### Young's modulus and density of selected crystals that contain bromine

For 19 crystals that contain bromine, the Young's modulus and density given below were computed with UPET at the PET-MAD-S 1.6 level.

```
crystal                     Young's modulus (GPa)  density (g/cm³)
K4BrCl3 (R-3m)                              27.27            2.205
NaLi5Br2Cl4 (C2/m)                          44.87            2.616
LiScBr2N2 (P2_1/c)                          39.07            2.812
Li2BrCl (P4/mmm)                            50.09            2.881
Cs2Rb2PBr (R-3m)                             9.91            3.090
Cs3BrCl2 (P-6m2)                            14.73            3.431
NaSnBr2F (P4/mmm)                           23.97            3.478
LiPbBr3 (cubic perovskite)                  13.83            3.681
NaCaLaBr6 (P312)                            28.52            3.729
Cs2SBrF6 (Fm-3m)                            19.65            3.736
ZnCd2Br4F2 (I4/mmm)                         26.46            4.008
CsScBr2Cl (P4/mmm)                          45.56            4.078
Cs2Cd2Br3Cl3 (R-3m)                         39.61            4.424
Cu4BrCl3 (P3m1)                             29.48            4.580
CsPbBr3 (cubic perovskite)                  21.98            4.600
CsTlBr2 (P-3m1)                             14.79            4.851
Cu4IBr3 (P-43m)                             33.03            5.435
Cs4Au4I3Br9 (Amm2)                          14.24            5.493
Tl2IBr (P4/mmm)                             31.25            7.216
```

- Within this table, no clear relation between the Young's modulus and the density is apparent.
- The mean density is 6.048 g/cm³ for the 3 crystals that contain iodine and 3.638 g/cm³ for all others.
- The highest density in the table, 7.216 g/cm³, belongs to Tl2IBr, and the lowest, 2.205 g/cm³, to K4BrCl3.